Table of densities of states near the Fermi level for crystals that contain silicon

Below are densities of states near the Fermi level for 8 crystals that contain silicon. They come from calculations with WC, carried out in SIESTA 5.4.2. All structures had first been relaxed using r2SCAN. The mean atomic mass column comes from the formulas, not from the calculations.

```
crystal	structure	mean atomic mass (u)	DOS within 0.2 eV of the Fermi level (states/eV per atom)
ZrHfCo4Si4	C2/m	61.78	0.5
SiGe2	P6_3/mmc	57.78	0.4
BaPtSi3	I4mm	83.33	0.3
TiSi	Pnma	37.98	0.3
CdCuSiGeO6	R3	37.27	0.3
HfTiSi2	P2_1/m	70.63	0.3
PtSi	Pnma	111.58	0.2
Si7C	Pm	26.08	0.1
```

Knowing the density of states near the Fermi level of a crystal here says little about its mean atomic mass. The highest density of states near the Fermi level in the table belongs to ZrHfCo4Si4 (0.5 states/eV per atom), the lowest to Si7C (0.1 states/eV per atom).